## Table of minimum optical phonon frequency, Debye temperature, Young's modulus and elastic constant C44 for crystals of space group R-3 that contain oxygen

This table covers 11 crystals of space group R-3 that contain oxygen. For each one it gives the minimum optical phonon frequency, Debye temperature, Young's modulus and elastic constant C44. We calculated these with SevenNet-0, using SevenNet.

```
crystal    min. optical phonon at Γ (cm⁻¹)  elastic Debye temperature (K)  Young's modulus (GPa)  C44 (GPa)
Lu2YAlO6                             114.8                         442.48                  181.5       50.2
La2YAlO6                              90.7                         398.85                  130.3       39.0
CaHgC2O6                              79.6                         250.31                   39.8       12.6
Li2NbBiO6                             79.6                         458.52                  144.1       67.5
SnPbB2O6                              76.1                         375.83                  106.6       32.3
SiSn3O8                               74.8                         598.71                  271.6       85.7
La2SnPbO6                             73.8                         293.69                   92.9       28.8
La2ZrPbO6                             72.3                         317.61                  103.7       33.6
La2AlInO6                             58.4                         391.25                  134.9       41.7
TaNbAg2O6                           -127.2                         378.67                  144.8       49.2
Li2NbVO6                            -218.9                         637.05                  180.8       77.3
```

- In the table, the elastic constant C44 ranges from 12.6 GPa for CaHgC2O6 to 85.7 GPa for SiSn3O8. So SiSn3O8 has the highest elastic constant C44 and CaHgC2O6 the lowest elastic constant C44.
- The Debye temperature and the elastic constant C44 tend to rise together. A crystal with a higher Debye temperature usually has a higher elastic constant C44 too.
- La2YAlO6 does not fit the trend when compared with TaNbAg2O6. It has the higher Debye temperature of the two (398.85 K and 378.67 K). However, its elastic constant C44 is lower (39.0 GPa and 49.2 GPa).
- Taking only the 3 crystals that contain niobium, the mean elastic constant C44 is 64.7 GPa. Taking all the others, it is 40.5 GPa.

In the table, a negative phonon frequency stands for an imaginary frequency. An imaginary frequency means that the structure is not stable in this form.